Calculated densities of states at the Fermi level of crystals that contain lead

This entry covers 6 crystals that contain lead. Their densities of states at the Fermi level were calculated with r2SCAN, using VASP 6.6.1. Before these calculations, each structure had been relaxed with PBEsol. The mean atomic mass needs no calculation. The formula fixes it.

| crystal | structure | mean atomic mass (u) | DOS at the Fermi level (states/eV per atom) |
|---|---|---|---|
| GePbC | P3m1 | 97.28 | 0.344 |
| HgMo4Pb | C2/m | 131.93 | 0.618 |
| TiNbPb2Se6 | P-3m1 | 102.90 | 0.146 |
| Sn9Pb | C2 | 127.56 | 0.394 |
| WPb2 | P6_222 | 199.41 | 0.518 |
| TiTaPb2O6 | Fm-3m | 73.92 | 0.274 |

Of all entries, HgMo4Pb shows the highest density of states at the Fermi level (0.618 states/eV per atom). The lowest density of states at the Fermi level belongs to TiNbPb2Se6 (0.146 states/eV per atom). Sorting by mean atomic mass roughly sorts by density of states at the Fermi level in the same direction. The match is not exact. Compare TiNbPb2Se6 with GePbC. The mean atomic mass of TiNbPb2Se6 is higher, at 102.90 u versus 97.28 u. Its density of states at the Fermi level, at 0.146 states/eV per atom versus 0.344 states/eV per atom, is lower all the same.